Calculated Young's modulus, elastic constant C13 and elastic constant C12 for crystals that contain zirconium

18 crystals that contain zirconium. Columns: Young's modulus, elastic constant C13 and elastic constant C12. Values calculated with PET-OMat-S, run in UPET 0.3.1.

| crystal | structure | Young's modulus (GPa) | C13 (GPa) | C12 (GPa) |
|---|---|---|---|---|
| Zr3Ta3NiGe2 | P-62m | 185.61 | 114 | 100 |
| ZrVN2 | P3m1 | 302.31 | 174 | 145 |
| ZrHfAlN3 | P3m1 | 355.11 | 124 | 172 |
| Zr2TaN3 | I4/mmm | 286.89 | 132 | 268 |
| Zr2CuPt | P4/mmm | 74.82 | 125 | 128 |
| Zr2Ta2VN5 | P-6m2 | 434.50 | 141 | 136 |
| ZrPtRuSi2 | I-4m2 | 221.77 | 112 | 158 |
| ZrFe2Sn2 | I4/mmm | 86.21 | 89 | 103 |
| ZrAg | P4/nmm | 117.38 | 81 | 83 |
| Zr3Hf2C5 | R-3m | 390.61 | 124 | 115 |
| ZrTi3MoN5 | R3m | 326.70 | 215 | 167 |
| ZrAs | P6_3/mmc | 158.88 | 92 | 76 |
| Zr2Ta3CrN6 | P3m1 | 352.39 | 203 | 130 |
| Ba2Zr2Hf3O12 | R-3 | 159.16 | 73 | 108 |
| ZrHf2N2 | R3m | 268.01 | 113 | 97 |
| ZrHfC2 | P4/mmm | 391.42 | 108 | 141 |
| ZrTi2Nb2N5 | R3m | 321.91 | 214 | 164 |
| ZrMn6Al3As3 | P-6m2 | 230.58 | 49 | 95 |

Crystals with a higher elastic constant C12 mostly have a higher elastic constant C13 as well. Counterexample: elastic constant C12 of ZrHfAlN3 is higher than that of Zr2Ta3CrN6 (172 GPa, 130 GPa), yet the elastic constant C13 of ZrHfAlN3 is lower (124 GPa, 203 GPa). The elastic constant C12 of Zr2CuPt (128 GPa) is close to that of Zr2Ta3CrN6 (130 GPa), but their elastic constant C13 values are 125 GPa and 203 GPa. Range of elastic constant C13: from 49 GPa for ZrMn6Al3As3 to 215 GPa for ZrTi3MoN5. 8 crystals contain nitrogen. Their mean elastic constant C13 is 164 GPa, against 97 GPa for the rest.